This table gives calculated values of the mean nearest-neighbour distance and minimum optical phonon frequency for 8 crystals of four elements. The calculations used PET-OMAD-S+D3(BJ) as implemented in UPET.

\begin{tabular}{lrrr}
\hline
crystal & structure & mean nearest-neighbour distance (Å) & min. optical phonon at Γ (cm⁻¹) \\
\hline
AlIn2B3N6 & P-6 & 1.59 & -78 \\
Mo4Te2Se5S & Pm & 2.51 & 33 \\
In6SbAs4P & Pm & 2.59 & 29 \\
Sc2AlB3N6 & P-6 & 1.58 & -221 \\
W3MoSe2S6 & Cm & 2.41 & 33 \\
BaTi2PbO6 & Fm-3m & 2.12 & -126 \\
H3C8N2O2 & P2\_1 & 1.21 & 24 \\
BaSn2PbO6 & Amm2 & 2.15 & -35 \\
\hline
\end{tabular}

The mean nearest-neighbour distance generally follows the minimum optical phonon frequency. A higher minimum optical phonon frequency usually comes with a larger mean nearest-neighbour distance, though not in every case. H3C8N2O2 and BaTi2PbO6 go against this tendency. The minimum optical phonon frequency of H3C8N2O2 is higher (24 cm⁻¹ against −126 cm⁻¹), while its mean nearest-neighbour distance is smaller: 1.21 Å against 2.12 Å. Imaginary phonon frequencies appear in the table as negative values. Wherever they occur, the structure in its present form is not stable. Not all of these crystals have necessarily been made. Such calculations cannot tell which can be, and some exist only on paper.